## The work function and density of states near the Fermi level of films with (10-10) faces, as calculated

Below are the work function and density of states near the Fermi level of 8 films with (10-10) faces, all calculated with HISS in the unnamed plane-wave code. Before these calculations, I relaxed the structures with r2SCAN.

```
crystal             crystal structure    film  work function (eV)  DOS within 0.2 eV of the Fermi level (states/eV per atom)
Ba2Sr7(10-10)                   P-3m1  11.6 Å                2.42                                                        1.4
Zr3Ti3SiGe2(10-10)              P-62m   6.1 Å                3.54                                                        0.8
ZrHfSn(10-10)                   P-62m  20.0 Å                3.86                                                        0.4
Zr6GeBi2(10-10)                 P-62m  19.8 Å                3.79                                                        0.4
MgGa3Ni4(10-10)                  R-3m   5.9 Å                4.07                                                        0.3
CoS(10-10)                  NiAs type  14.3 Å                5.27                                                        0.3
Nb2Al3Cu(10-10)              P6_3/mmc  13.3 Å                4.20                                                        0.3
Zn2Al7(10-10)                   P-31m   8.5 Å                3.81                                                        0.3
```

Of all the crystals here, CoS(10-10) has the largest work function (5.27 eV) and Ba2Sr7(10-10) the smallest (2.42 eV). Crystals with a larger work function mostly have a lower density of states near the Fermi level, though not in every case. Against this, ZrHfSn(10-10) has a larger work function than Zn2Al7(10-10) (3.86 eV against 3.81 eV), while its density of states near the Fermi level is higher: 0.4 states/eV per atom against 0.3 states/eV per atom.